# Crystals of two elements: volumes per atom

For 10 crystals of two elements, we compute the volumes per atom with LDA, using the unnamed code, and collect the results in the table below. We obtain the mean atomic mass from the formula, not from the calculations. With LDA, calculated volumes usually fall slightly below measured ones, so the densities come out slightly high.

```
crystal             mean atomic mass (u)  volume per atom (Å³)
MoTe2 (P2_1/m)                    117.05                 24.05
LiMg3 (Fm-3m)                      19.96                 20.37
SnO (Pmn2_1)                       67.35                 17.28
Ti3Al (P-6m2)                      42.65                 16.05
Ti3Ag (Cu3Au type)                 62.87                 15.92
ZnPd3 (Cu3Au type)                 96.16                 13.79
TiCo3 (Cu3Au type)                 56.17                 10.62
TaN (NiAs type)                    97.48                 10.39
Al2O3 (Cmcm)                       20.39                  7.95
HfH3 (Cu3Au type)                  45.38                  6.97
```

In this table, the mean atomic mass and the volume per atom show no clear relation. The volume per atom ranges from 6.97 Å³ for HfH3 up to 24.05 Å³ for MoTe2.